# The density, bulk modulus and Debye temperature of crystals that contain hafnium from calculation

Collected below are the density, bulk modulus and Debye temperature of 9 crystals that contain hafnium, obtained from SevenNet-0 calculations carried out with SevenNet.

| crystal | density (g/cm³) | bulk modulus (GPa) | elastic Debye temperature (K) |
|---|---|---|---|
| HfZnO3 (R-3) | 8.17 | 155.41 | 296 |
| HfTiTaRuO8 (P-1) | 7.54 | 209.85 | 456 |
| HfTiPb2O6 (Fm-3m) | 9.13 | 169.13 | 355 |
| HfV3CN3 (P4mm) | 8.15 | 246.96 | 327 |
| Hf2TiCN2 (P3m1) | 10.94 | 248.56 | 486 |
| HfTiCN (P4/mmm) | 9.44 | 270.54 | 582 |
| HfIn2GeO7 (Cm) | 6.16 | 111.28 | 338 |
| HfPtBi (I4mm) | 13.96 | 92.56 | 149 |
| HfCo2PtSi4 (Pm) | 8.99 | 159.38 | 305 |

No clear relation between bulk modulus and density emerges from this table. No crystal in the table exceeds HfPtBi in density (13.96 g/cm³), and none falls below HfIn2GeO7 (6.16 g/cm³).